# Volume per atom, density and net spin moment per atom of crystals of two elements

Below are volume per atom, density and net spin moment per atom of 14 crystals of two elements, calculated with PBE using VASP 6.6.1. Only the mean atomic mass is not a calculated value. It follows from the formula.

```
crystal    structure  volume per atom (Å³)  density (g/cm³)  net moment per atom (μB)  mean atomic mass (u)
CrH2          I4/mmm                  5.92             5.05                       0.0                  18.0
NiF3            R-3c                 11.29             4.25                       0.2                  28.9
MnO         wurtzite                 13.86             4.25                       2.5                  35.5
Fe4N           Pm-3m                 10.91             7.23                       2.0                  47.5
Co3Cu2          P3m1                 11.30             8.93                       0.9                  60.8
Co5Ru          P-3m1                 11.50             9.53                       1.3                  66.0
ZrCu       CsCl type                 17.52             7.33                       0.0                  77.4
ErZn5         P6/mmm                 17.46             7.83                       0.4                  82.4
MnMo3           R-3m                 14.75             9.65                       0.0                  85.7
CoRu4           R-3m                 13.33            11.54                       0.3                  92.6
TmMg       CsCl type                 28.68             5.59                       0.6                  96.6
Fe2Pt      CdI2 type                 13.60            12.49                       2.0                 102.3
TmSb     zinc blende                 43.30             5.57                       1.0                 145.3
FePt2          P-3m1                 14.68            16.82                       1.2                 148.7
```

Where the volume per atom is larger, the mean atomic mass is mostly higher as well. An exception: ZrCu has a larger volume per atom than Fe2Pt (17.52 Å³, 13.60 Å³), and still its mean atomic mass is lower (77.4 u, 102.3 u).